Band gap, mean nearest-neighbour distance and energy above the bulk of sheets that contain fluorine

We calculated the band gap, mean nearest-neighbour distance and energy above the bulk of 12 sheets that contain fluorine with PBE+D3(BJ), running the calculations in VASP 6.6.1. The table gathers the results.

| crystal | form | band gap (eV) | mean nearest-neighbour distance (Å) | energy above the bulk (J/m²) |
|---|---|---|---|---|
| AgSiF6 | single layer | 0.0 | 1.76 | 0.34 |
| ZrPtP2F2 | 2 layers | 0.0 | 2.15 | 0.35 |
| AgF2 | single layer | 0.0 | 2.10 | 0.55 |
| BiAsN2F2 | single layer | 2.3 | 1.83 | 0.32 |
| AgSO3F | single layer | 2.3 | 1.61 | 0.29 |
| TiSnF8 | single layer | 3.9 | 1.89 | 0.28 |
| CaClF | single layer | 3.4 | 2.51 | 0.31 |
| CuAuO4F2 | single layer | 1.0 | 1.63 | 0.25 |
| VOF | 2 layers | 0.0 | 1.96 | 0.42 |
| MoAsF | single layer | 1.1 | 2.32 | 0.43 |
| BaSnF4 | single layer | 4.2 | 2.35 | 0.27 |
| Ti2BrN2F | 2 layers | 0.2 | 2.10 | 0.34 |

In this table, band gap and energy above the bulk tend to pull against each other, with a larger band gap in most cases pairing with a lower energy above the bulk. CaClF and CuAuO4F2 run against this tendency. CaClF has the larger band gap of the two (3.4 eV and 1.0 eV), while its energy above the bulk is higher (0.31 J/m² and 0.25 J/m²). Scanning the energy above the bulk column, you will find the largest value for AgF2, at 0.55 J/m², and the smallest for CuAuO4F2, at 0.25 J/m².